Films that contain tellurium: ionisation energy, electron affinity and band gap

Calculations with LDA in GPAW 26.7.0 were performed for 7 films that contain tellurium, and the resulting ionisation energy, electron affinity and band gap are collected in the table below. The geometries were taken from an earlier relaxation with r2SCAN.

```json
[
  {"crystal": "MgZnTe2(11-20)", "crystal structure": "R3m", "film": "6.6 Å", "ionisation energy (eV)": 5.68, "electron affinity (eV)": 3.711, "band gap (eV)": 1.964},
  {"crystal": "SnPbTe2(110)", "crystal structure": "P4/mmm", "film": "6.4 Å", "ionisation energy (eV)": 4.51, "electron affinity (eV)": 3.715, "band gap (eV)": 0.798},
  {"crystal": "SrCaTe2(110)", "crystal structure": "P4/mmm", "film": "9.7 Å", "ionisation energy (eV)": 4.76, "electron affinity (eV)": 2.983, "band gap (eV)": 1.772},
  {"crystal": "PbTe(11-20)", "crystal structure": "NiAs type", "film": "9.0 Å", "ionisation energy (eV)": 4.61, "electron affinity (eV)": 3.929, "band gap (eV)": 0.683},
  {"crystal": "HgTe(110)", "crystal structure": "zinc blende", "film": "11.5 Å", "ionisation energy (eV)": 5.09, "electron affinity (eV)": 4.760, "band gap (eV)": 0.334},
  {"crystal": "Cs2TeI6(111)", "crystal structure": "Fm-3m", "film": "13.4 Å", "ionisation energy (eV)": 5.92, "electron affinity (eV)": 4.528, "band gap (eV)": 1.388},
  {"crystal": "CdSiTeC(11-20)", "crystal structure": "R3m", "film": "7.8 Å", "ionisation energy (eV)": 5.34, "electron affinity (eV)": 4.669, "band gap (eV)": 0.672}
]
```

The largest band gap in the table is found for MgZnTe2(11-20) (1.964 eV), the smallest for HgTe(110) (0.334 eV). Crystals with a larger electron affinity mostly have a smaller band gap. MgZnTe2(11-20) and SrCaTe2(110) run against this tendency. Although MgZnTe2(11-20) has the larger electron affinity (3.711 eV, compared with 2.983 eV for SrCaTe2(110)), its band gap of 1.964 eV is larger than the 1.772 eV of SrCaTe2(110).